Using MACE 0.3.16 with MACE-MPA-0, the volume per atom and density were computed for 13 crystals of three elements. The table below summarises the results. The column of mean atomic mass followed from the formula alone and was not part of the calculated results.

```json
[
  {"crystal": "SrLiSn (P6_3/mmc)", "volume per atom (Å³)": 29.0, "mean atomic mass (u)": 71.09, "density (g/cm³)": 4.077},
  {"crystal": "GaInSe2 (I4/mcm)", "volume per atom (Å³)": 27.2, "mean atomic mass (u)": 85.62, "density (g/cm³)": 5.228},
  {"crystal": "HfSnSe4 (P-4m2)", "volume per atom (Å³)": 25.7, "mean atomic mass (u)": 102.18, "density (g/cm³)": 6.613},
  {"crystal": "MnHgS2 (P3m1)", "volume per atom (Å³)": 24.8, "mean atomic mass (u)": 79.91, "density (g/cm³)": 5.347},
  {"crystal": "Ba3SiO5 (I4/mcm)", "volume per atom (Å³)": 17.5, "mean atomic mass (u)": 57.79, "density (g/cm³)": 5.494},
  {"crystal": "TiSnO3 (R-3)", "volume per atom (Å³)": 16.1, "mean atomic mass (u)": 42.91, "density (g/cm³)": 4.415},
  {"crystal": "Ru2SiGe (P2_1/m)", "volume per atom (Å³)": 14.4, "mean atomic mass (u)": 75.71, "density (g/cm³)": 8.726},
  {"crystal": "ReWO6 (P4/mbm)", "volume per atom (Å³)": 13.8, "mean atomic mass (u)": 58.26, "density (g/cm³)": 6.988},
  {"crystal": "SrRuO3 (P4/mmm)", "volume per atom (Å³)": 12.6, "mean atomic mass (u)": 47.34, "density (g/cm³)": 6.229},
  {"crystal": "CuRhO2 (R-3m)", "volume per atom (Å³)": 12.3, "mean atomic mass (u)": 49.61, "density (g/cm³)": 6.720},
  {"crystal": "GaCu3O3 (R32)", "volume per atom (Å³)": 12.0, "mean atomic mass (u)": 44.05, "density (g/cm³)": 6.116},
  {"crystal": "NaSbO3 (Pnma)", "volume per atom (Å³)": 11.7, "mean atomic mass (u)": 38.55, "density (g/cm³)": 5.463},
  {"crystal": "Al5Ga3N8 (P-4)", "volume per atom (Å³)": 11.0, "mean atomic mass (u)": 28.51, "density (g/cm³)": 4.294}
]
```

Crystals with a larger volume per atom tended to have a higher mean atomic mass as well. Compared with CuRhO2, TiSnO3 had a larger volume per atom, 16.1 Å³ against 12.3 Å³, and yet a lower mean atomic mass, 42.91 u against 49.61 u, contrary to the tendency. Splitting the table gave a mean volume per atom of 13.7 Å³ for the 7 crystals that contain oxygen and of 22.0 Å³ for the others. The largest volume per atom in the table was that of SrLiSn (29.0 Å³), and the smallest was that of Al5Ga3N8 (11.0 Å³).